### Band gaps of crystals that contain gallium from calculation

Using VASP with HSEsol, we calculated the band gaps of 16 crystals that contain gallium, and the results are collected in the table. Geometries come from an earlier relaxation with r2SCAN. The mean atomic mass needs no calculation beyond the formula itself.

```
crystal        structure  mean atomic mass (u)  band gap (eV)
Ga2CdSnO6          P-6m2                 46.66          0.000
GaIr           CsCl type                130.97          0.000
GaIn5As5P           P3m1                 87.45          0.250
GaIn2Sb3            Imm2                110.77          0.316
ZrGaAu      half-Heusler                119.31          0.899
GaIn2N3             Imm2                 56.90          1.004
GaBP2                R3m                 35.62          1.097
Sc5GaN6             C2/m                 31.55          1.408
Ga2GeS             I-42d                 61.03          1.480
YSc2GaN4              Cm                 38.07          1.634
GaN            rock salt                 41.87          1.762
Al5GaAs3P3          P3m1                 43.53          1.913
GaCuO2              R-3m                 41.32          2.396
GaB4N5               R3m                 18.30          3.492
ScAl2GaO6           Imm2                 26.46          4.410
Zn2AlGa3O8          R-3m                 35.35          4.597
```

- Close in mean atomic mass, at 35.62 u and 35.35 u, the crystals GaBP2 and Zn2AlGa3O8 still differ markedly in band gap, with 1.097 eV and 4.597 eV.
- Crystals with a higher mean atomic mass mostly have a smaller band gap, though there are exceptions.
- Consider Al5GaAs3P3 and GaBP2. Although the mean atomic mass of Al5GaAs3P3 is higher (43.53 u against 35.62 u), its band gap is larger: 1.913 eV against 1.097 eV.
- Crystals that contain aluminium, 3 in all, reach a mean band gap of 3.640 eV. The remaining ones come to 1.211 eV.